# Computed band gap, electron affinity and ionisation energy for a set of films that contain gallium

Using HSE06@PBE as implemented in GPAW 26.7.0, we computed the band gap, electron affinity and ionisation energy of 9 films that contain gallium, and the table shows them side by side. All geometries had first been relaxed with r2SCAN, a different method from the one used here.

\begin{tabular}{lrrrrr}
\hline
crystal & crystal structure & film & band gap (eV) & electron affinity (eV) & ionisation energy (eV) \\
\hline
GaAlAs2(100) & Pmn2\_1 & 6.0 Å & 0.9 & 4.664 & 5.61 \\
Al4GaAs5(010) & Cm & 6.0 Å & 1.0 & 4.697 & 5.74 \\
AlGaSbAs(11-20) & P3m1 & 4.2 Å & 2.2 & 3.461 & 5.70 \\
GaP(11-20) & wurtzite & 3.8 Å & 2.7 & 3.522 & 6.25 \\
AlGa2As3(110) & Cmc2\_1 & 11.8 Å & 2.0 & 3.542 & 5.49 \\
GaAgO2(11-20) & R-3m & 4.5 Å & 2.1 & 4.213 & 6.32 \\
AlGa2N3(100) & Cmc2\_1 & 14.2 Å & 3.6 & 3.185 & 6.81 \\
GaAlN2(010) & Cm & 7.9 Å & 3.5 & 3.101 & 6.57 \\
AlGaO3(010) & Cc & 11.2 Å & 4.9 & 3.568 & 8.46 \\
\hline
\end{tabular}

Sorting the table by band gap reveals a broad trend: crystals with a larger band gap mostly have a smaller electron affinity. The rule does not hold for every pair. AlGaO3(010) has a larger band gap than AlGaSbAs(11-20) (4.9 eV against 2.2 eV), yet a larger electron affinity (3.568 eV against 3.461 eV).

Those that contain arsenic, 4 in all, reach a mean electron affinity of 4.091 eV, while the remaining crystals average 3.518 eV. GaAlN2(010) has the smallest electron affinity in the set, 3.101 eV, while that of Al4GaAs5(010) is the largest, at 4.697 eV.